Here we list minimum optical phonon frequency and elastic constant C11 for 17 crystals of space group P6_3/mmc. The calculations used PET-OMat-S and were run in UPET 0.3.1.

\begin{tabular}{lrr}
\hline
crystal & min. optical phonon at Γ (cm⁻¹) & C11 (GPa) \\
\hline
SrLi4 & 51.68 & 23.10 \\
Na3As & 56.56 & 41.92 \\
VHI & -66.38 & 59.54 \\
La2Sn & 59.34 & 71.94 \\
BaHfS3 & -80.97 & 74.50 \\
Mg2PtPb & 27.89 & 89.71 \\
Sc2BiP & 50.22 & 96.68 \\
MnCoPb & 53.29 & 134.58 \\
SrIrAs & 47.95 & 153.99 \\
MgSc2N & 38.04 & 161.26 \\
InCo2 & -96.53 & 180.76 \\
GaGeN2 & 53.87 & 180.86 \\
Ti2SnB & 66.85 & 214.45 \\
Cr4AlN3 & 51.73 & 271.03 \\
Ir5B4 & 51.72 & 420.53 \\
TaW2C2 & -60.84 & 441.14 \\
VWN2 & 90.60 & 650.93 \\
\hline
\end{tabular}

Among these crystals, the minimum optical phonon frequency of VWN2 is highest, at 90.60 cm⁻¹. The minimum optical phonon frequency of InCo2 is lowest, at −96.53 cm⁻¹. In this table, the elastic constant C11 says little about the minimum optical phonon frequency. A similar elastic constant C11 does not mean a similar minimum optical phonon frequency. InCo2 and GaGeN2 have 180.76 GPa and 180.86 GPa, but −96.53 cm⁻¹ and 53.87 cm⁻¹. Negative entries in the phonon table mark imaginary frequencies. A structure with an imaginary frequency is not stable in the form given here.